Crystals that contain silicon: effective hole mass and band gap

For 9 crystals that contain silicon I have computed the effective hole mass and band gap with TPSS, using VASP. The results are collected in the table below. Before these calculations, I relaxed the structures with a different method, PBE. The mean atomic mass is derived from the formula of each crystal and not from the calculations.

```json
[
  {"crystal": "SiGe2SnO8", "structure": "P-1", "hole mass (mₑ)": 1.37, "band gap (eV)": 1.6, "mean atomic mass (u)": 35.00},
  {"crystal": "K4Na4SiGe3As8", "structure": "C2", "hole mass (mₑ)": 1.47, "band gap (eV)": 0.9, "mean atomic mass (u)": 54.69},
  {"crystal": "Si13Ge", "structure": "R3m", "hole mass (mₑ)": 0.23, "band gap (eV)": 0.6, "mean atomic mass (u)": 31.27},
  {"crystal": "TiSiC2", "structure": "Cm", "hole mass (mₑ)": 0.84, "band gap (eV)": 1.0, "mean atomic mass (u)": 24.99},
  {"crystal": "Hf2SiGeO8", "structure": "P-1", "hole mass (mₑ)": 1.98, "band gap (eV)": 2.8, "mean atomic mass (u)": 48.81},
  {"crystal": "TiSiC2", "structure": "R3m", "hole mass (mₑ)": 1.41, "band gap (eV)": 1.3, "mean atomic mass (u)": 24.99},
  {"crystal": "HfSi2GeO8", "structure": "P-1", "hole mass (mₑ)": 1.59, "band gap (eV)": 2.7, "mean atomic mass (u)": 36.27},
  {"crystal": "SiGe5N8", "structure": "R-3m", "hole mass (mₑ)": 0.76, "band gap (eV)": 2.2, "mean atomic mass (u)": 35.95},
  {"crystal": "Hf6SiSnO16", "structure": "C2/m", "hole mass (mₑ)": 2.41, "band gap (eV)": 2.7, "mean atomic mass (u)": 61.40}
]
```

Looking down the table, I see that the crystals with a higher mean atomic mass mostly show a larger effective hole mass too. A counterexample: SiGe5N8 (mean atomic mass 35.95 u, effective hole mass 0.76 mₑ) and TiSiC2 (R3m) (mean atomic mass 24.99 u, effective hole mass 1.41 mₑ). The mean atomic mass of SiGe5N8 is higher, yet its effective hole mass is smaller.